Calculated lattice parameter a and density for crystals of space group P-3m1 that contain carbon

Listed below are 17 crystals of space group P-3m1 that contain carbon together with their lattice parameter a and density. The values come from rev-vdW-DF2 calculations performed in CP2K.

| crystal | a (Å) | density (g/cm³) |
|---|---|---|
| Ti3C2 | 3.08 | 4.662 |
| Ti3Nb3Al2C4 | 3.11 | 5.536 |
| ZrTi2C3 | 3.16 | 5.553 |
| Zr2TiC3 | 3.25 | 6.087 |
| ZrNb2C3 | 3.23 | 7.310 |
| Hf3Ti3Al2C4 | 3.19 | 7.729 |
| Nb3C2 | 3.15 | 7.748 |
| Ti3Ta3Al2C4 | 3.10 | 8.435 |
| Zr2HfC3 | 3.31 | 8.547 |
| Zr2TaC3 | 3.26 | 8.964 |
| Ti3Al2W3C4 | 3.02 | 8.975 |
| Ta2Nb4C3 | 3.13 | 10.099 |
| ZrHf2C3 | 3.29 | 10.614 |
| ZrTa2C3 | 3.20 | 11.617 |
| Ta2VC3 | 3.10 | 11.946 |
| Ta2NbC3 | 3.16 | 12.191 |
| Ta3C2 | 3.12 | 14.797 |

The density and the lattice parameter a appear to be unrelated for the crystals considered here. For the 7 entries that contain tantalum, the density averages 11.150 g/cm³. The corresponding mean for the other entries is 7.276 g/cm³.

Whether all of these crystals can actually be made is not shown by such calculations, and some are known only on paper.